# Volume per atom and formation energy for a set of crystals of space group P-43m

For this part of the work we calculated the volume per atom and formation energy of 12 crystals of space group P-43m, using PBEsol as implemented in the unnamed code, and the results are collected in the table below.

| crystal | volume per atom (Å³) | formation energy (eV/atom) |
|---|---|---|
| NaLuRhSb | 20.299 | −0.4252 |
| Li8Ag4Bi3Sb | 18.642 | −0.3991 |
| V4Fe4BiAs3 | 14.217 | −0.3056 |
| V4Fe7RhSi4 | 11.066 | −0.5505 |
| Sc4Au4GeSn3 | 21.507 | −0.8004 |
| ZnPb3Te4 | 41.232 | −0.1232 |
| Ga3In5Pd4 | 19.904 | −0.3962 |
| Ga3In5Au4 | 21.821 | −0.2177 |
| BeCu3Te4 | 23.613 | −0.0601 |
| MgHg3Te4 | 34.236 | −0.3046 |
| Si5Sn3 | 25.022 | 0.1346 |
| Ga4Sb3As | 27.026 | −0.1502 |

The formation energy ranges from −0.8004 eV/atom for Sc4Au4GeSn3 up to 0.1346 eV/atom for Si5Sn3. There is a general tendency for the formation energy to be higher where the volume per atom is larger, even if not every crystal follows it. This tendency does not hold everywhere. Sc4Au4GeSn3 has a larger volume per atom than V4Fe4BiAs3 (21.507 Å³ against 14.217 Å³), yet its formation energy of −0.8004 eV/atom is lower than the −0.3056 eV/atom of V4Fe4BiAs3.